The density and volume per atom of crystals that contain indium

The table collects calculated density and volume per atom for 13 crystals that contain indium. The method was PET-OMat-S, and the program UPET 0.3.1. The mean atomic mass follows from the formula of each crystal and is not among the calculated results. Whether all of these crystals can be made is not something calculations of this sort can settle. Some of them exist only on paper.

| crystal | structure | density (g/cm³) | volume per atom (Å³) | mean atomic mass (u) |
|---|---|---|---|---|
| ScAlGaInN4 | P2/m | 6.060 | 10.70 | 39 |
| Y2ScGa2InN6 | Cm | 6.201 | 12.52 | 47 |
| AlIn2Cu3O6 | C2/m | 5.888 | 12.77 | 45 |
| NbInO4 | Cmmm | 5.815 | 12.93 | 45 |
| InCu6Sn | Pmm2 | 8.293 | 15.39 | 77 |
| InPt5P | P4/mmm | 16.481 | 16.14 | 160 |
| In2Ni3Sb2 | C2/m | 8.449 | 18.23 | 93 |
| Li4InAuPb2 | R-3m | 8.049 | 19.44 | 94 |
| InTlCu2Se2S2 | P-4 | 5.759 | 24.09 | 84 |
| GaInAs2 | Cm | 5.214 | 26.62 | 84 |
| In2Se3 | Immm | 5.639 | 27.48 | 93 |
| Ga2InSb2P | Imm2 | 5.085 | 28.78 | 88 |
| AlGa2InSb4 | R3m | 5.032 | 31.69 | 96 |

Of all the crystals listed, AlGa2InSb4 has the largest volume per atom (31.69 Å³) and ScAlGaInN4 the smallest (10.70 Å³). There is a tendency for volume per atom and mean atomic mass to go together: a larger volume per atom generally comes with a higher mean atomic mass. Compare Ga2InSb2P with InPt5P. The volume per atom of Ga2InSb2P is 28.78 Å³, that of InPt5P 16.14 Å³, and yet the mean atomic mass of Ga2InSb2P (88 u) is lower than that of InPt5P (160 u). If we separate the 3 crystals that contain antimony from the rest, we find a mean volume per atom of 26.23 Å³ for them and of 17.81 Å³ for the others.